# Results for crystals that contain oxygen: density, band gap and formation energy

This table gives computed density, band gap and formation energy for 18 crystals that contain oxygen. The calculations used r2SCAN+rVV10 as implemented in the unnamed code. The mean atomic mass is not a computed result. It follows directly from the chemical formula.

| crystal | structure | mean atomic mass (u) | density (g/cm³) | band gap (eV) | formation energy (eV/atom) |
|---|---|---|---|---|---|
| SnPb3O | Pm-3m | 151.26 | 9.953 | 0.00 | −0.3341 |
| SrPb3O4 | Pm | 96.65 | 8.873 | 2.22 | −1.6954 |
| TaInSn2O6 | P4/mmm | 62.92 | 7.711 | 1.92 | −1.8838 |
| SiSn2PbO8 | Cmmm | 50.06 | 7.402 | 0.93 | −1.8871 |
| SrCd3O4 | Pm-3m | 61.11 | 7.326 | 0.24 | −1.7014 |
| SrHfAl2O6 | R32 | 41.61 | 6.844 | 4.37 | −3.3525 |
| Sr3PbO4 | I4mm | 66.76 | 6.562 | 2.62 | −2.4053 |
| La3YO6 | Cm | 60.16 | 6.431 | 4.25 | −3.7593 |
| CaTi2PbO6 | P4mm | 43.90 | 6.072 | 2.36 | −3.0281 |
| MgCo2O4 | Cmcm | 29.45 | 5.786 | 1.03 | −1.7728 |
| Li2Pd3SeO8 | R-3m | 38.58 | 5.684 | 0.00 | −0.8759 |
| Mg4ZnCd2O7 | Cm | 35.67 | 5.651 | 1.87 | −2.2510 |
| CaSnO3 | R-3 | 41.36 | 5.184 | 3.79 | −2.5554 |
| ZnO | P4/nmm | 40.69 | 5.150 | 0.00 | −1.2146 |
| MgGeO3 | R-3 | 28.99 | 5.000 | 4.89 | −2.4089 |
| ZrTiO4 | Pmma | 33.85 | 4.396 | 2.44 | −3.5287 |
| MgZnO2 | Pmc2_1 | 30.42 | 4.312 | 2.62 | −2.2814 |
| Ca2ZrTiO6 | P4/mmm | 31.52 | 4.162 | 2.90 | −3.4258 |

In most cases, the crystals with a higher density also have a higher mean atomic mass. Compare MgCo2O4 with ZnO. The density is higher for MgCo2O4 (5.786 g/cm³ against 5.150 g/cm³). The mean atomic mass is lower for MgCo2O4 (29.45 u against 40.69 u). Although its atoms are heavier, ZnO is less dense than MgCo2O4. Its atoms take up more room, at 13.12 Å³ against 8.45 Å³ per atom. Density equals mean atomic mass over volume per atom. The larger volume of ZnO fully accounts for its lower density. SiSn2PbO8 and Sr3PbO4 form one more exception. The higher density belongs to SiSn2PbO8 (7.402 g/cm³, compared with 6.562 g/cm³ for Sr3PbO4). The mean atomic mass of SiSn2PbO8, at 50.06 u, is lower than the 66.76 u found for Sr3PbO4. Sr3PbO4 is less dense than SiSn2PbO8 despite its heavier atoms. The reason is the volume per atom, which is 16.89 Å³ for Sr3PbO4 and 11.23 Å³ for SiSn2PbO8. Since density is the mean atomic mass divided by this volume, the extra room outweighs the extra mass. At 9.953 g/cm³, SnPb3O shows the highest density of the set. Ca2ZrTiO6 shows the lowest, with 4.162 g/cm³. The 5 crystals that contain lead have a mean density of 7.772 g/cm³. The remaining crystals average 5.664 g/cm³.